Each of the 6 crystals of space group I-42m that contain nitrogen in the table was calculated with PBEsol in VASP, and the table gives the resulting lattice parameter a and minimum direct gap.

| crystal | a (Å) | minimum direct gap (eV) |
|---|---|---|
| Al2GaBN4 | 4.24 | 3.0 |
| Ga3AlN4 | 4.47 | 2.3 |
| ZnGa2GeN4 | 4.52 | 1.7 |
| Al4CSN2 | 4.69 | 0.9 |
| Al4As3N | 5.37 | 0.7 |
| CsKY2Cd2N4 | 5.90 | 1.1 |

Among these crystals, CsKY2Cd2N4 has the largest lattice parameter a, 5.90 Å, and Al2GaBN4 has the smallest, 4.24 Å. On the whole, lattice parameter a and minimum direct gap move in opposite directions here: where the lattice parameter a is larger, the minimum direct gap is mostly smaller. The tendency does not hold for CsKY2Cd2N4 and Al4CSN2. Although the lattice parameter a of CsKY2Cd2N4 is larger (5.90 Å compared with 4.69 Å), its minimum direct gap of 1.1 eV is larger than the 0.9 eV of Al4CSN2. Averaged over the 3 crystals that contain gallium, the lattice parameter a is 4.41 Å, while the remaining crystals average 5.32 Å.